Crystals of space group P422: lattice parameter a and Debye temperature

This table holds calculated values for 9 crystals of space group P422. It gives their lattice parameter a and Debye temperature. PET-OMat-S in UPET 0.3.1 was used.

| crystal | a (Å) | elastic Debye temperature (K) |
|---|---|---|
| TaNbS8 | 5.513 | 409.1 |
| Nb8Ni2SiSb | 6.274 | 382.9 |
| Hf8AlGe3 | 6.659 | 322.2 |
| Ta8Ni3Pt | 6.269 | 300.7 |
| Hf8Al3Ge | 6.741 | 288.1 |
| ZrMoTe8 | 6.621 | 179.2 |
| In8CoCuPd2 | 6.589 | 174.8 |
| In8Co2AgAu | 6.686 | 161.1 |
| TaNbTe8 | 6.717 | 137.6 |

The lattice parameter a is largest for Hf8Al3Ge (6.741 Å) and smallest for TaNbS8 (5.513 Å). Crystals with a higher Debye temperature mostly have a smaller lattice parameter a. The tendency does not hold for Hf8AlGe3 and In8CoCuPd2. The Debye temperature of Hf8AlGe3 is higher (322.2 K, against 174.8 K for In8CoCuPd2). Its lattice parameter a is larger (6.659 Å, against 6.589 Å). Compare also Hf8Al3Ge with In8Co2AgAu. Hf8Al3Ge has the higher Debye temperature of the two (288.1 K and 161.1 K). Even so, the lattice parameter a of Hf8Al3Ge is larger: 6.741 Å, against 6.686 Å for In8Co2AgAu.